Calculated values of the effective electron mass, effective hole mass and band gap for 11 crystals that contain tin are summarized below. The calculations used PBE as implemented in VASP 6.6.1.

| crystal | electron mass (mₑ) | hole mass (mₑ) | band gap (eV) |
|---|---|---|---|
| Si14GeSn (P-4m2) | 0.27 | 0.21 | 0.33 |
| BaSnS3 (P6_3/mmc) | 0.65 | 0.60 | 0.44 |
| SiGeSn2N4 (Pma2) | 0.31 | 0.69 | 0.83 |
| Zn4SiSnO8 (P2/m) | 0.22 | 1.29 | 1.53 |
| Si6GeSnO16 (Fmmm) | 0.36 | 1.35 | 3.25 |
| KSn2BiO6 (C2/m) | 0.38 | 1.36 | 1.88 |
| Si3SnO8 (Imm2) | 0.35 | 1.43 | 3.03 |
| HfSiGeSnO8 (P-1) | 0.33 | 1.61 | 1.91 |
| KYSn2O6 (P4/mmm) | 0.20 | 1.68 | 1.19 |
| Al2GeSnO6 (R3) | 0.68 | 1.89 | 1.10 |
| KLiSnN2 (P-4m2) | 0.20 | 1.94 | 0.52 |

No systematic connection between the band gap and the effective electron mass is apparent in these results.